# Crystals that contain niobium, calculated formation energy and Poisson's ratio

The table lists the formation energy and Poisson's ratio of 19 crystals that contain niobium, calculated with PBEsol in VASP.

```json
[
  {"crystal": "TiNb (Cmmm)", "formation energy (eV/atom)": 0.0303, "Poisson's ratio": 0.383},
  {"crystal": "NbAlC2 (P4/mmm)", "formation energy (eV/atom)": -0.0809, "Poisson's ratio": 0.244},
  {"crystal": "NbMoC2 (P4/mmm)", "formation energy (eV/atom)": -0.2799, "Poisson's ratio": 0.252},
  {"crystal": "Nb4Co4Sn3Pb (P-43m)", "formation energy (eV/atom)": -0.2918, "Poisson's ratio": 0.297},
  {"crystal": "TiNbAl4 (Amm2)", "formation energy (eV/atom)": -0.3980, "Poisson's ratio": 0.219},
  {"crystal": "Nb3Pt (Pm-3n)", "formation energy (eV/atom)": -0.4273, "Poisson's ratio": 0.325},
  {"crystal": "NbRuAs (half-Heusler)", "formation energy (eV/atom)": -0.4795, "Poisson's ratio": 0.342},
  {"crystal": "TiNbSi2 (Immm)", "formation energy (eV/atom)": -0.5364, "Poisson's ratio": 0.307},
  {"crystal": "Nb2AsP3 (Cm)", "formation energy (eV/atom)": -0.7344, "Poisson's ratio": 0.226},
  {"crystal": "Nb2AsC (P6_3/mmc)", "formation energy (eV/atom)": -0.7495, "Poisson's ratio": 0.252},
  {"crystal": "Li3NbTeS3 (R3m)", "formation energy (eV/atom)": -1.0013, "Poisson's ratio": 0.275},
  {"crystal": "TaNb2CN2 (P3m1)", "formation energy (eV/atom)": -1.0270, "Poisson's ratio": 0.237},
  {"crystal": "HfNb2N3 (I4/mmm)", "formation energy (eV/atom)": -1.4877, "Poisson's ratio": 0.306},
  {"crystal": "Rb2KNbO8 (I-42m)", "formation energy (eV/atom)": -1.4925, "Poisson's ratio": 0.318},
  {"crystal": "Ta2NbSbO10 (Pm)", "formation energy (eV/atom)": -2.3642, "Poisson's ratio": 0.153},
  {"crystal": "LiNbO3 (cubic perovskite)", "formation energy (eV/atom)": -2.5150, "Poisson's ratio": 0.281},
  {"crystal": "NaNbO3 (cubic perovskite)", "formation energy (eV/atom)": -2.5864, "Poisson's ratio": 0.265},
  {"crystal": "NbAlO4 (P2_12_12)", "formation energy (eV/atom)": -2.8721, "Poisson's ratio": 0.289},
  {"crystal": "BaSrNb2O6 (Fm-3m)", "formation energy (eV/atom)": -2.9918, "Poisson's ratio": 0.291}
]
```

TiNb has the highest Poisson's ratio in the table, 0.383, and Ta2NbSbO10 the lowest, 0.153. Formation energy and Poisson's ratio appear unrelated in these data.